Calculations with MACE-MPA-0 in MACE provided the maximum zone-centre phonon frequency without LO shift, Poisson's ratio and bulk modulus of the 12 crystals that contain indium collected in the following table.

```
crystal            max. phonon at Γ, no LO shift (cm⁻¹)  Poisson's ratio  bulk modulus (GPa)
In4Au (Ccce)                                      126.3             0.42                  42
Ga3In2Sb5 (R3m)                                   194.6             0.30                  45
Al2In2BiP3 (Pm)                                   363.4             0.35                  60
In3Cu4Sn (Pmm2)                                   174.7             0.38                  66
GaInS3 (P6_3/mmc)                                 330.9             0.34                  79
In3Ni2Ag (Cmmm)                                   197.1             0.30                  80
In3Ni2Cu (Cmmm)                                   215.6             0.29                  87
In3Ni2Au (Cmmm)                                   197.1             0.31                  88
In3Pd8Sb (P-6m2)                                  183.9             0.41                 121
ScGaIn4N6 (C2/m)                                  549.8             0.28                 167
AlInO3 (R-3)                                      652.0             0.30                 186
Al3InO6 (R-3)                                     735.2             0.29                 206
```

Of all the entries, In4Au shows the highest Poisson's ratio (0.42), while ScGaIn4N6 shows the lowest Poisson's ratio (0.28). The table shows a tendency for the Poisson's ratio to decrease as the maximum zone-centre phonon frequency without LO shift increases, such that crystals with a higher maximum zone-centre phonon frequency without LO shift mostly have a lower Poisson's ratio. One deviation concerns Al2In2BiP3 and Ga3In2Sb5. The maximum zone-centre phonon frequency without LO shift is higher for Al2In2BiP3, at 363.4 cm⁻¹ against 194.6 cm⁻¹, but the Poisson's ratio of Al2In2BiP3, 0.35, is higher than that of Ga3In2Sb5, 0.30. In the series In3Ni2Cu 0.29, In3Ni2Ag 0.30, In3Ni2Au 0.31, a single element is replaced by the next one down its group of the periodic table, and the Poisson's ratio rises at each step.